**Exercise: density, effective hole mass, volume per atom and effective electron mass across crystals of four elements**

The table below lists the calculated density, effective hole mass, volume per atom and effective electron mass of 8 crystals of four elements, obtained with r2SCAN+D3(BJ)-ATM in the unnamed plane-wave code.

| crystal | structure | density (g/cm³) | hole mass (mₑ) | volume per atom (Å³) | electron mass (mₑ) |
|---|---|---|---|---|---|
| LaY3Al4O12 | Im-3m | 5.779 | 0.796 | 10.14 | 0.494 |
| Ga2Cu2SeS3 | C2 | 4.794 | 0.398 | 19.12 | 0.153 |
| LaAl2BiO6 | R32 | 7.679 | 1.811 | 10.77 | 0.327 |
| NaY2CuS4 | Cmcm | 3.832 | 0.744 | 21.27 | 0.743 |
| TaNbAl2O8 | Cm | 5.393 | 2.842 | 11.70 | 1.521 |
| SrCdSn2P4 | I-4 | 4.243 | 0.233 | 27.46 | 0.099 |
| Al5GaIn2As8 | I-4m2 | 4.494 | 0.225 | 23.87 | 0.140 |
| Mg2Zn2CdSe5 | Imm2 | 4.566 | 0.478 | 24.97 | 0.164 |

Of all entries, LaAl2BiO6 shows the highest density (7.679 g/cm³), while NaY2CuS4 shows the lowest (3.832 g/cm³). If the rows are compared pairwise, the one with the higher density usually has the smaller volume per atom.

Against the tendency, Mg2Zn2CdSe5 combines a higher density than NaY2CuS4 (4.566 g/cm³ against 3.832 g/cm³) with a volume per atom that is larger (24.97 Å³ against 21.27 Å³). Since density is mean atomic mass over volume per atom, the mass term decides here. The atoms of Mg2Zn2CdSe5 average 69 u, those of NaY2CuS4 only 49 u, so Mg2Zn2CdSe5 is the denser of the two despite its larger volume per atom. If only the 3 crystals that contain oxygen are taken, the mean density is 6.284 g/cm³. Without them it is 4.386 g/cm³.